Values of mean nearest-neighbour distance and density are given for 7 crystals that contain nitrogen. All were obtained from r2SCAN calculations performed with VASP 6.6.1.

| crystal | structure | mean nearest-neighbour distance (Å) | density (g/cm³) |
|---|---|---|---|
| TaNbN | P3m1 | 2.17 | 11.674 |
| TaNb5CN2 | Cm | 2.16 | 9.287 |
| Zr2HfTi3N6 | C2/m | 2.19 | 7.507 |
| ZrTi3N4 | Cmmm | 2.14 | 5.882 |
| Ti3CN2 | I4/mmm | 2.12 | 5.225 |
| B6AsN5 | Cm | 1.61 | 4.084 |
| Mg2SiGeN4 | P2_1 | 1.85 | 3.828 |

The highest and lowest values of the density are those of TaNbN (11.674 g/cm³) and Mg2SiGeN4 (3.828 g/cm³). Where the mean nearest-neighbour distance is larger, the density is mostly higher too. Although Zr2HfTi3N6 has a larger mean nearest-neighbour distance than TaNbN (2.19 Å and 2.17 Å), its density of 7.507 g/cm³ is lower than the 11.674 g/cm³ of TaNbN. The mean nearest-neighbour distance of TaNb5CN2 (2.16 Å) is close to that of ZrTi3N4 (2.14 Å). Their density, however, differs clearly, at 9.287 g/cm³ and 5.882 g/cm³. It cannot be inferred from these calculations that all of the crystals are obtainable in practice, and some have so far been proposed only theoretically.